## The maximum atomic spin moment, density of states near the Fermi level and density of crystals of two elements compared

The table below lists the maximum atomic spin moment, density of states near the Fermi level and density of 11 crystals of two elements, all calculated with revTPSS in VASP 6.6.1.

```
crystal             max. spin moment of an atom (μB)  DOS within 0.2 eV of the Fermi level (states/eV per atom)  density (g/cm³)
MnBi (NiAs type)                               3.495                                                       0.45             9.88
MnSb (NiAs type)                               3.245                                                       0.56             7.56
CrS (NiAs type)                                2.666                                                       0.67             4.97
Fe3Ge (Cu3Au type)                             2.159                                                       0.64             8.65
MnGe2 (I4/mcm)                                 1.743                                                       0.51             7.80
CoMo (CsCl type)                               1.594                                                       1.04             9.74
MnFe (CsCl type)                               1.557                                                       1.09             8.58
VPb2 (P6_222)                                  1.464                                                       0.68            11.60
FeB (I4_1/amd)                                 1.417                                                       0.59             7.07
RuMo (CsCl type)                               0.393                                                       1.78            11.08
BeCo (CsCl type)                               0.388                                                       0.89             6.67
```

Of all the crystals in the table, MnBi has the largest maximum atomic spin moment, 3.495 μB, and BeCo the smallest, 0.388 μB. As a rule, though not without exceptions, a higher density of states near the Fermi level goes together with a smaller maximum atomic spin moment in this table.

One exception is CoMo compared with FeB. Its density of states near the Fermi level of 1.04 states/eV per atom exceeds the 0.59 states/eV per atom of FeB, while its maximum atomic spin moment of 1.594 μB is larger than the 1.417 μB of FeB. Averaging the maximum atomic spin moment over the 4 crystals that contain manganese gives 2.510 μB, compared with 1.440 μB for the rest.